**Table of formation energies for crystals of space group P6_3mc**

For this table I ran CP2K 2026.2 with PBE+D3(BJ) on 8 crystals of space group P6_3mc and took their formation energies from the output. The column with the mean atomic mass is taken from the formula, not from the calculations.

```
crystal,mean atomic mass (u),formation energy (eV/atom)
MgZn2O3,33.84,-1.8335
SnO2,50.24,-1.3667
ZnS,48.72,-0.9113
GaInSe2,85.62,-0.5082
SnS2,60.94,-0.4901
GaInTe2,109.94,-0.3817
SnSe2,92.22,-0.3349
SnTe2,124.64,-0.1342
```

The spread in formation energy is set by SnTe2, at -0.1342 eV/atom, and MgZn2O3, at -1.8335 eV/atom. As far as I can see, mean atomic mass and formation energy tend to rise together here. Compare SnO2 with ZnS. The mean atomic mass of SnO2 is 50.24 u, that of ZnS 48.72 u, but the formation energy of SnO2, -1.3667 eV/atom, is lower than that of ZnS, -0.9113 eV/atom. The series SnO2 -1.3667 eV/atom, SnS2 -0.4901 eV/atom, SnSe2 -0.3349 eV/atom, SnTe2 -0.1342 eV/atom shows the formation energy growing steadily as the element moves down the group.